Calculated density and longitudinal speed of sound across crystals that contain yttrium

Listed below are 13 crystals that contain yttrium, each with its density and longitudinal speed of sound as calculated with SevenNet-l3i5 in SevenNet.

```
crystal        structure  density (g/cm³)  longitudinal speed of sound (km/s)
YBi3Se2O4           Amm2             8.24                                3.62
LuYTa2O8              P2             8.25                                4.13
Y2AlRe2Sb           Amm2             9.09                                4.45
YNiSb       half-Heusler             6.95                                4.61
YTiTa2O8              C2             7.28                                4.99
YGaN2             Pmc2_1             5.21                                5.80
Y2TaNbO8              C2             6.31                                5.88
Y4ZrHf3O14          R-3m             6.83                                6.51
YScGa4N6              Cm             5.24                                6.60
Y2AsPO8            I-4m2             4.38                                6.73
YSc2In2N5            P-1             6.18                                6.82
YSc2In2N5             P1             6.18                                6.84
YPO4            I4_1/amd             4.13                                7.14
```

The density ranges from 4.13 g/cm³ for YPO4 to 9.09 g/cm³ for Y2AlRe2Sb. As a rule, the density tends to be lower where the longitudinal speed of sound is higher. For YSc2In2N5 (P-1), the longitudinal speed of sound of 6.82 km/s exceeds the 5.80 km/s of YGaN2, yet its density is higher, 6.18 g/cm³ against 5.21 g/cm³, contrary to the trend.